Each row of the table is one of 12 point defects in crystals that contain gallium. The columns give outward shift of the neighbours and defect formation energy, calculated with PET-OMat-S and the program UPET 0.3.1.

```
crystal     crystal structure                                                      defect  mean outward shift of neighbours (Å)  defect formation energy (eV)
GaAl3N4                 P-43m                                Al vacancy, cell of 31 atoms                                  0.21                         9.284
Al2GaAs2P                P3m1  As-on-Al antisite (next to 3 As and 1 P), cell of 24 atoms                                  0.12                         2.262
GaIn2BiO6                  R3           Bi-on-In antisite (site 1 of 2), cell of 30 atoms                                  0.12                         1.126
Ga2AsN                   P3m1                  Ga vacancy (4-fold site), cell of 35 atoms                                  0.09                         0.937
GaCuS2                 P4/mmm                          S-on-Cu antisite, cell of 32 atoms                                  0.04                         1.386
Al2Ga2As3P                 Cm           Ga-on-As antisite (site 2 of 3), cell of 32 atoms                                  0.02                         2.221
Ga6PN5                   P3m1                   N vacancy (site 1 of 5), cell of 35 atoms                                 −0.03                         3.094
AlGa2As2P                Imm2                          P-on-As antisite, cell of 30 atoms                                 −0.07                        −0.180
GaAlP2                  P-4m2                  P vacancy (next to 4 Al), cell of 31 atoms                                 −0.10                         3.781
Al2Ga3InP6               Pmm2                   P vacancy (site 3 of 4), cell of 23 atoms                                 −0.14                         3.393
GaIn6P7                   R3m                   P vacancy (site 1 of 7), cell of 41 atoms                                 −0.18                         2.079
Ga3InAs4                P-43m                                In vacancy, cell of 31 atoms                                 −0.32                         2.761
```

Look at the column for the defect formation energy. Its largest entry, 9.284 eV, is that of the Al vacancy in GaAl3N4. Its smallest entry, −0.180 eV, is that of the P-on-As antisite in AlGa2As2P. Plotting the outward shift of the neighbours against the defect formation energy would give a scattered picture. In this table the two show no clear connection.

We consider neutral defects only. Each energy assumes that atoms are exchanged with the pure elements.